Results for crystals of two elements: density of states near the Fermi level, transverse speed of sound, Fermi velocity and elastic constant C13

For 7 crystals of two elements, we calculated the density of states near the Fermi level, transverse speed of sound, Fermi velocity and elastic constant C13 with LDA, using GPAW. The results are collected in the table below.

```
crystal	DOS within 0.2 eV of the Fermi level (states/eV per atom)	transverse speed of sound (km/s)	mean Fermi velocity (×10⁵ m/s)	C13 (GPa)
MnFe2 (CdI2 type)	1.556	4.42	3.1	167.11
TaB2 (P6/mmm)	0.311	4.23	9.2	218.23
NbMo3 (P4/mmm)	0.501	3.35	7.3	159.34
NbRh (P4/mmm)	0.796	2.94	6.3	194.74
Li2Zn (P6/mmm)	0.381	2.63	8.2	11.84
LaCu2 (P6/mmm)	0.590	1.63	5.5	64.26
Hg2Pd (P4/mmm)	0.402	1.47	7.8	96.63
```

Looking at the transverse speed of sound, the largest value belongs to MnFe2 (4.42 km/s) and the smallest to Hg2Pd (1.47 km/s). Crystals with a higher elastic constant C13 tend to have a higher transverse speed of sound as well, though not necessarily without exceptions. Hg2Pd and Li2Zn run against this pattern. Hg2Pd has the higher elastic constant C13 (96.63 GPa vs. 11.84 GPa), and still its transverse speed of sound, 1.47 km/s, is lower than the 2.63 km/s found for Li2Zn.